**Computed outward shift of the neighbours and maximum shift of a host atom for point defects in crystals that contain aluminium**

The values in the table below are the outward shift of the neighbours and maximum shift of a host atom of 10 point defects in crystals that contain aluminium, calculated with PBE using VASP.

```
crystal     crystal structure                                                      defect  mean outward shift of neighbours (Å)  max. shift of a host atom (Å)
AlIn5As4P2                 Pm  As-on-P antisite (next to 2 Al and 2 In), cell of 24 atoms                                  0.06                            0.1
AlCuPt2                P4/mmm                                Pt vacancy, cell of 31 atoms                                 -0.05                            0.1
Al3As2P                  Imm2                          As-on-P antisite, cell of 30 atoms                                  0.07                            0.1
Al3FeCo4                Im-3m                                Co vacancy, cell of 31 atoms                                 -0.07                            0.1
Al4SbP3                   R3m            Al-on-P antisite (site 2 of 3), cell of 32 atoms                                  0.11                            0.1
BaSrAl8                  C2/m                  Al vacancy (site 1 of 3), cell of 29 atoms                                 -0.10                            0.2
AlGa2As3                 P3m1                  Ga vacancy (site 1 of 2), cell of 23 atoms                                 -0.17                            0.2
Sc3AlIn2N6               P3m1                   N vacancy (site 4 of 6), cell of 35 atoms                                  0.13                            0.2
AlGaAsN                  P3m1                  Ga vacancy (4-fold site), cell of 31 atoms                                  0.38                            0.4
Al2SbP                  P-4m2                                Sb vacancy, cell of 31 atoms                                 -0.43                            0.6
```

I looked for a link between the maximum shift of a host atom and the outward shift of the neighbours, but within this table there is none that stands out. The outward shift of the neighbours ranges from -0.43 Å for the Sb vacancy in Al2SbP up to 0.38 Å for the Ga vacancy in AlGaAsN.